## Sodium-doped crystals: distance to the site's neighbours and change in volume per atom

The table below lists the distance to the site's neighbours and change in volume per atom of 15 sodium-doped crystals, calculated with SevenNet-l3i5 in SevenNet.

| crystal | crystal structure | defect | mean distance to neighbours (Å) | change in volume (%) |
|---|---|---|---|---|
| HfTi2N3 | P-3m1 | Na-doped, cell of 24 atoms | 2.2847 | -0.740 |
| Pb4TeSeS2 | P2/m | Na-doped, cell of 32 atoms | 3.0859 | -0.541 |
| CaScPt4 | F-43m | Na-doped, cell of 24 atoms | 3.1088 | -0.154 |
| Cu2ZnSnSe4 | I-4 | Na-doped, cell of 32 atoms | 2.7835 | 0.073 |
| ZrHfN2 | P-6m2 | Na-doped, cell of 36 atoms | 2.3627 | 0.198 |
| LuAgO2 | R-3m | Na-doped, cell of 28 atoms | 2.1785 | 0.236 |
| Zr2Hf3Sn | Pmm2 | Na-doped, cell of 24 atoms | 3.2324 | 0.641 |
| MgCoGeO4 | Imma | Na-doped, cell of 28 atoms | 2.2227 | 0.670 |
| MgIn2S4 | spinel | Na-doped, cell of 28 atoms | 2.6414 | 1.786 |
| Li2HfWO6 | R3 | Na-doped, cell of 40 atoms | 2.1905 | 1.993 |
| LiTaGeO5 | C2/c | Na-doped, cell of 32 atoms | 2.2595 | 2.050 |
| ZnS | wurtzite | Na-doped, cell of 36 atoms | 2.6139 | 2.087 |
| Ta2O5 | Cmmm | Na-doped, cell of 28 atoms | 2.3020 | 2.719 |
| SrF2 | fluorite | Na-doped, cell of 24 atoms | 2.6536 | 2.743 |
| Li2FeCoP2 | P-4m2 | Na-doped, cell of 24 atoms | 2.8311 | 2.908 |

The change in volume per atom and the distance to the site's neighbours show no clear relation in this table.